The table below lists the volume per atom and band gap of 13 crystals that contain potassium, calculated with r2SCAN in VASP.

| crystal | volume per atom (Å³) | band gap (eV) |
|---|---|---|
| K2LiSbCl6 (Fm-3m) | 27.190 | 3.264 |
| KSrTaNbO6 (F-43m) | 12.959 | 0.000 |
| KLiTa2S6 (Cmmm) | 21.218 | 0.000 |
| K2Ag4S3 (C2/m) | 22.893 | 0.374 |
| K2PtSi2 (P-3m1) | 37.258 | 0.000 |
| K5AgTe3 (P-62m) | 43.926 | 1.562 |
| KNi2Se2 (I4/mmm) | 19.961 | 0.000 |
| KLaHf2O6 (Pmm2) | 13.745 | 4.110 |
| KTaO3 (Cmmm) | 13.422 | 2.641 |
| K3AuO (Pm-3m) | 28.589 | 0.712 |
| KTaO3 (Fd-3m) | 14.864 | 3.857 |
| KBiO3 (cubic perovskite) | 14.819 | 0.000 |
| KNbS3 (R3m) | 23.881 | 0.685 |

The volume per atom does not appear to follow the band gap in any consistent way across this set of crystals.